**Substitution energy, distance to the site's neighbours and change in volume per atom for a set of barium-doped crystals**

The substitution energy, distance to the site's neighbours and change in volume per atom of 12 barium-doped crystals are given in the table below. None of these values is measured: each was calculated with PBE in Quantum ESPRESSO 7.5.

\begin{tabular}{lrrrrr}
\hline
crystal & crystal structure & defect & substitution energy (eV) & mean distance to neighbours (Å) & change in volume (\%) \\
\hline
KAu5 & P6/mmm & Ba-doped, cell of 36 atoms & -1.405 & 3.583 & 0.5 \\
LaIn3 & Cu3Au type & Ba-doped, cell of 32 atoms & 1.036 & 3.459 & 1.7 \\
LaYAl2O6 & R32 & Ba-doped, cell of 40 atoms & 4.198 & 2.583 & 1.8 \\
Cs & hcp & Ba-doped, cell of 36 atoms & 0.608 & 5.339 & -2.1 \\
Cs2SnCl6 & Fm-3m & Ba-doped, cell of 36 atoms & -1.196 & 3.529 & -3.7 \\
SrCaTi2O6 & I-42m & Ba-doped, cell of 40 atoms & 0.620 & 2.816 & 1.1 \\
Rb & bcc & Ba-doped, cell of 32 atoms & 0.540 & 4.872 & -1.0 \\
RbBr & Immm & Ba-doped, +3\% biaxial strain in the (110) plane, cell of 32 atoms & 0.683 & 3.304 & 0.8 \\
CsLiSO4 & P6\_3 & Ba-doped, cell of 28 atoms & 1.160 & 3.059 & -0.2 \\
SrTiO3 & cubic perovskite & Ba-doped, cell of 40 atoms & 0.366 & 2.830 & 0.9 \\
SrGe2 & CdI2 type & Ba-doped, cell of 27 atoms & -0.010 & 3.215 & 1.3 \\
LaNbO4 & I4\_1/a & Ba-doped, cell of 24 atoms & 4.367 & 2.700 & 3.9 \\
\hline
\end{tabular}

- There is a general tendency for the change in volume per atom to be smaller where the distance to the site's neighbours is larger.
- Ba-doped LaIn3 and Ba-doped CsLiSO4 are a case where the tendency fails, since Ba-doped LaIn3 has the larger distance to the site's neighbours (3.459 Å compared with 3.059 Å) but a change in volume per atom that is larger (1.7 % compared with −0.2 %).
- Another case that does not fit is Ba-doped Rb against Ba-doped Cs2SnCl6. Although Ba-doped Rb has the larger distance to the site's neighbours, at 4.872 Å rather than 3.529 Å, its change in volume per atom of −1.0 % is larger than the −3.7 % calculated for Ba-doped Cs2SnCl6.
- If the table is split into the 5 crystals that contain oxygen and the remainder, the mean distance to the site's neighbours is 2.798 Å for the first group and 3.900 Å for the second.
- Looking at the distance to the site's neighbours, the two ends of the range are Ba-doped Cs at 5.339 Å and Ba-doped LaYAl2O6 at 2.583 Å.
- Ba-doped KAu5 (distance to the site's neighbours 3.583 Å) and Ba-doped Cs2SnCl6 (distance to the site's neighbours 3.529 Å) are nearly identical in distance to the site's neighbours but not in change in volume per atom, which is 0.5 % and −3.7 % respectively.

Only neutral defects are considered, and their energies assume that atoms are exchanged with the pure elements.